Calculated values of maximum shift of a host atom and density of states near the Fermi level for 6 point defects in crystals that contain oxygen follow. Method: r2SCAN. Program: VASP.

```
crystal	crystal structure	defect	max. shift of a host atom (Å)	DOS within 0.4 eV of the Fermi level (states/eV per atom)
Mg3CuO4	Pm-3m	O vacancy (next to 6 Mg), cell of 31 atoms	0.07	0.3
TaWO4	Cmmm	W-on-Ta antisite, cell of 24 atoms	0.15	0.3
Ba2LiOsO6	Fm-3m	Ba vacancy, cell of 39 atoms	0.06	0.4
Sc2CO	R-3m	O vacancy, cell of 27 atoms	0.06	0.1
Re3MoO12	P4/mmm	O vacancy (site 5 of 5), cell of 31 atoms	0.10	0.3
WSnO4	I4_1md	W vacancy, cell of 23 atoms	0.45	0.2
```

No clear link between density of states near the Fermi level and maximum shift of a host atom appears here.